**Density, elastic constant C44 and elastic constant C33 of crystals that contain oxygen**

The table lists the density, elastic constant C44 and elastic constant C33 of 7 crystals that contain oxygen, calculated with PBEsol in Quantum ESPRESSO.

| crystal | density (g/cm³) | C44 (GPa) | C33 (GPa) |
|---|---|---|---|
| Ba2AuClO2 (R-3m) | 5.9 | 11.4 | 62 |
| InCuO2 (R-3m) | 6.4 | 17.8 | 343 |
| ScGaCu2O4 (R-3m) | 5.4 | 23.8 | 445 |
| Mg2GeO4 (I-42d) | 3.6 | 58.9 | 100 |
| MgZnO2 (P-4m2) | 4.3 | 69.5 | 149 |
| Sr2TiO4 (I4/mmm) | 5.1 | 70.4 | 250 |
| LiBO2 (I-42d) | 2.9 | 164.3 | 227 |

The density ranges from 2.9 g/cm³ for LiBO2 to 6.4 g/cm³ for InCuO2. A higher elastic constant C44 is, for most entries, accompanied by a lower density. The trend does not hold for Sr2TiO4 and Mg2GeO4. Although the elastic constant C44 of Sr2TiO4, 70.4 GPa, is higher than that of Mg2GeO4, 58.9 GPa, the density of Sr2TiO4 (5.1 g/cm³) is higher than that of Mg2GeO4 (3.6 g/cm³).